### Computed bulk modulus, formation energy and shear modulus for crystals of space group Cmmm

For each of 12 crystals of space group Cmmm, the table gives the bulk modulus, formation energy and shear modulus, computed with PET-OMat-S using the UPET 0.3.1 code.

| crystal | bulk modulus (GPa) | formation energy (eV/atom) | shear modulus (GPa) |
|---|---|---|---|
| MnIr5 | 240.43 | −0.11 | 185.6 |
| WMoSi2Ge2 | 182.72 | −0.19 | 138.6 |
| NbMoSi4 | 185.03 | −0.46 | 134.3 |
| YScAlN3 | 159.73 | −1.43 | 123.5 |
| Ti2Ta2CN | 221.36 | −0.84 | 111.7 |
| Pd2Ir | 204.33 | 0.12 | 82.4 |
| TiTa3Ru4 | 236.92 | −0.43 | 77.9 |
| Zr2AlInN4 | 189.35 | −0.93 | 74.0 |
| Y2AlGaNi8 | 140.47 | −0.51 | 68.1 |
| Ti2AlCo4Ag | 158.47 | −0.30 | 67.1 |
| Hf2Ag | 98.66 | 0.10 | 28.4 |
| NiAg7 | 98.51 | 0.09 | 24.8 |

The shear modulus spans the range from 24.8 GPa for NiAg7 to 185.6 GPa for MnIr5. The bulk modulus and the shear modulus move together for most of these crystals, a higher bulk modulus generally coming with a higher shear modulus. The trend is not without exceptions. The bulk modulus of TiTa3Ru4 is higher than that of WMoSi2Ge2, 236.92 GPa compared with 182.72 GPa, but the shear modulus of TiTa3Ru4 is lower: 77.9 GPa against 138.6 GPa.